Computed minimum direct gaps for crystals that contain arsenic

What follows are the calculated minimum direct gaps of 9 crystals that contain arsenic. The method was revPBE, and the program was VASP. The crystal structures were relaxed beforehand with PBEsol. Unlike the other columns, the mean atomic mass is not a calculated value. It is read off the formula.

```
crystal,minimum direct gap (eV),mean atomic mass (u)
LiCr4AsO8 (I-4m2),1.1,29.85
Al2AsP (R3m),2.3,39.96
Ga7As3P4 (R3),1.4,59.77
Ga2AsP (Pm),1.1,61.34
Sr2Zn3As2O2 (I4/mmm),0.8,61.47
GaAlAs2 (R3m),0.9,61.64
Ga3As2P (Imm2),1.0,65.00
GaAs (zinc blende),0.5,72.32
In2AsP (Pm),0.2,83.88
```

Of all the crystals here, Al2AsP has the largest minimum direct gap, at 2.3 eV. In2AsP has the smallest, at 0.2 eV. As a rule, the minimum direct gap is smaller where the mean atomic mass is higher. The tendency does not hold for Ga3As2P and Sr2Zn3As2O2. Of the two, Ga3As2P has the higher mean atomic mass, at 65.00 u compared with 61.47 u. But its minimum direct gap of 1.0 eV is larger than the 0.8 eV of Sr2Zn3As2O2.